Using GPAW with r2SCAN+D3(BJ), I calculated the band gaps of 8 crystals of three elements, as listed below. The crystal structures had been relaxed with PBEsol before these calculations. I took the mean atomic mass directly from the formula, as it did not come out of the calculations.

```
crystal   structure  mean atomic mass (u)  band gap (eV)
BaPI             Cc                    98           0.39
Cu4BrCl3       P3m1                    55           1.02
Al4SbAs3       P3m1                    57           1.05
Ga6As5P        P3m1                    69           1.07
ZnCdSe2        P3m1                    84           1.27
MgZnTe2       P-4m2                    86           2.18
KLiS         P4/nmm                    26           3.85
Rb2IF        P4/mmm                    79           4.62
```

Of all the crystals in the table, Rb2IF came out with the largest band gap, 4.62 eV, while BaPI came out with the smallest band gap, 0.39 eV. The band gap did not follow the mean atomic mass in any clear way here.